The table below lists maximum atomic spin moment and band gap on the k-point mesh for 19 crystals of space group P1, calculated with PBE+U in VASP 6.6.1. Zero stands for any gap under 0.1 eV.

| crystal | max. spin moment of an atom (μB) | gap on the k-point mesh (eV) |
|---|---|---|
| La3HfCo5O14 | 3.01 | 1.3 |
| Ca3Co2O5 | 2.68 | 2.7 |
| Rb4Cr5O12 | 2.96 | 0.7 |
| LiMn8O16 | 3.91 | 0.4 |
| La4TiV2O12 | 0.98 | 1.6 |
| K2Cr2B2O7 | 3.00 | 1.3 |
| V4Cr3AgO12 | 3.04 | 0.6 |
| CrAg2SnO5 | 2.18 | 0.3 |
| Mg2MnFe2O5 | 4.57 | 2.3 |
| RbCrF5 | 2.02 | 1.8 |
| KVS2O7 | 1.90 | 1.8 |
| Sr4Mn2Fe7O17 | 4.46 | 0.4 |
| Na4Ti3Cr2O12 | 2.25 | 1.1 |
| Ba5ZrV4O15 | 1.02 | 1.1 |
| RbBe3FeF9 | 3.80 | 4.3 |
| BaCr2P2O8 | 3.75 | 3.0 |
| Sr5V3Cr2O14 | 2.94 | 0.7 |
| V4Al6O15 | 1.88 | 2.0 |
| RbZn3CoF9 | 2.80 | 2.7 |

The maximum atomic spin moment ranges from 0.98 μB for La4TiV2O12 to 4.57 μB for Mg2MnFe2O5. The band gap on the k-point mesh does not follow the maximum atomic spin moment in any evident way here. The 3 crystals that contain manganese have a mean maximum atomic spin moment of 4.31 μB. The others have a mean of 2.51 μB.